# Calculated band gap and electron affinity for films that contain arsenic

The data set contains 11 films that contain arsenic. For each, the band gap and electron affinity were calculated with PBE, using VASP 6.6.1.

| crystal | crystal structure | film | band gap (eV) | electron affinity (eV) |
|---|---|---|---|---|
| GaInAsN(11-20) | R3m | 5.6 Å | 0.161 | 4.5 |
| GaAs(10-10) | wurtzite | 14.1 Å | 0.659 | 4.2 |
| Ga5Sb3As2(11-20) | R3m | 8.5 Å | 0.719 | 4.0 |
| CaZn2As2(10-11) | P-3m1 | 9.7 Å | 0.774 | 3.9 |
| Al2In3Sb3As2(11-20) | R3m | 8.9 Å | 0.967 | 3.9 |
| In3SbAs2(100) | Imm2 | 4.5 Å | 1.304 | 3.7 |
| LiCdAs(110) | half-Heusler | 8.9 Å | 0.528 | 3.7 |
| Al2GaSbAs2(11-20) | P3m1 | 4.2 Å | 1.659 | 3.7 |
| AlIn2As2P(11-20) | P3m1 | 4.2 Å | 1.793 | 3.6 |
| LiBeAs(100) | P4/nmm | 11.3 Å | 1.210 | 3.0 |
| CaCdAsCl(11-20) | P-6m2 | 4.7 Å | 1.994 | 2.8 |

Across the table, the band gap mostly falls as the electron affinity rises, though not in every case. The tendency does not hold for CaZn2As2(10-11) and LiCdAs(110). Although the electron affinity of CaZn2As2(10-11) is larger (3.9 eV compared with 3.7 eV), its band gap, 0.774 eV, is larger than that of LiCdAs(110), 0.528 eV. Within the table, the electron affinity is largest for GaInAsN(11-20), at 4.5 eV, and smallest for CaCdAsCl(11-20), at 2.8 eV. Of the crystals listed, 4 contain gallium. Their mean electron affinity is 4.1 eV, against 3.5 eV for the remainder.